### Crystals of space group P2/m that contain selenium, calculated formation energy, density of states near the Fermi level, lattice parameter a and lattice parameter b

CP2K 2026.2 calculations with LDA provided the formation energy, density of states near the Fermi level, lattice parameter a and lattice parameter b of the 6 crystals of space group P2/m that contain selenium in the table.

| crystal | formation energy (eV/atom) | DOS within 0.2 eV of the Fermi level (states/eV per atom) | a (Å) | b (Å) |
|---|---|---|---|---|
| TiSnSe2S2 | −0.81 | 0.262 | 5.59 | 3.541 |
| TiSnSe4 | −0.68 | 0.297 | 5.78 | 3.616 |
| MoSnSe4 | −0.31 | 0.525 | 5.57 | 3.528 |
| ZrSnSe4 | −0.79 | 0.251 | 5.90 | 3.734 |
| ZrTiSe4 | −1.27 | 0.224 | 5.90 | 3.579 |
| Al4Te3Se3 | −0.58 | 0.176 | 6.60 | 3.754 |

Al4Te3Se3 has the largest lattice parameter b in the table, 3.754 Å. The smallest value, 3.528 Å, belongs to MoSnSe4. The table shows a tendency for the lattice parameter a to rise with the lattice parameter b. TiSnSe4 and ZrTiSe4 are one exception. TiSnSe4 has the larger lattice parameter b of the two, 3.616 Å compared with 3.579 Å, while its lattice parameter a, 5.78 Å, is smaller than that of ZrTiSe4, 5.90 Å. For the 3 crystals that contain titanium, the lattice parameter b averages 3.579 Å. The remaining crystals average 3.672 Å.